Listed below are 13 crystals that contain silicon with their band gaps, calculated in GPAW 26.7.0 at the TASK level. The structures used here come from a prior relaxation with r2SCAN. The calculations do not determine the mean atomic mass, which the formula gives.

```
crystal      structure  band gap (eV)  mean atomic mass (u)
Si7Pb             Amm2           0.00                    50
Si7Sn5            P3m1           0.00                    66
Si7Sn             Amm2           0.62                    39
Si11Sn            Pmm2           0.63                    36
SiSn              Pnnm           0.77                    73
Si11Ge            Pmm2           1.01                    32
HfWSi2O8          Imm2           1.04                    46
TiSiS4        I4_1/amd           1.24                    34
SiC2              P3m1           1.84                    17
SiC        zinc blende           1.98                    20
TiSi3O8           Cmmm           2.72                    22
ZrHfSi2O8         Imm2           4.62                    38
SiO2            P6_422           8.70                    20
```

Splitting the table gives 4 crystals that contain oxygen, with a mean band gap of 4.27 eV. The other crystals average 0.90 eV. Crystals with a larger band gap tend to have a lower mean atomic mass. HfWSi2O8 and Si11Sn depart from this tendency. The band gap of HfWSi2O8 is larger (1.04 eV against 0.63 eV), but its mean atomic mass is higher (46 u against 36 u). Likewise, ZrHfSi2O8 has a larger band gap than Si11Ge (4.62 eV against 1.01 eV) and still shows a higher mean atomic mass (38 u against 32 u).